What follows is a table of 9 crystals that contain tantalum. The band gaps in it were calculated at the HSE06@PBE level with GPAW. The crystal structures were relaxed beforehand with LDA, not with the method used for these values. The mean atomic mass is listed for reference. It is fixed by the composition, not computed.

```
crystal,mean atomic mass (u),band gap (eV)
Na4Ta3NbO12 (Im-3m),46.0,3.99
Li2TaSbN4 (C2/m),46.6,1.78
Ca2TaSbO6 (I4/m),47.9,2.52
Ca2TaBiO6 (I4/m),56.6,3.62
Sr2TaBiO6 (I4/m),66.1,3.78
TaSn2BiO6 (I4/m),72.3,2.02
Ba2TaBiO6 (Fm-3m),76.1,3.75
Ba2TaBiO6 (I4/m),76.1,3.81
Cs2RbTaSe8 (I-42m),97.0,1.70
```

Sorting by mean atomic mass doesn't put the band gap values in any recognisable order for this table. The band gap ranges from 1.70 eV for Cs2RbTaSe8 up to 3.99 eV for Na4Ta3NbO12. Compare Na4Ta3NbO12 and Li2TaSbN4. Their mean atomic mass is almost equal, 46.0 u and 46.6 u, while the band gap is 3.99 eV for Na4Ta3NbO12 and 1.78 eV for Li2TaSbN4. If you take the 5 entries that contain bismuth, their band gap averages 3.40 eV. For the others the average is 2.50 eV.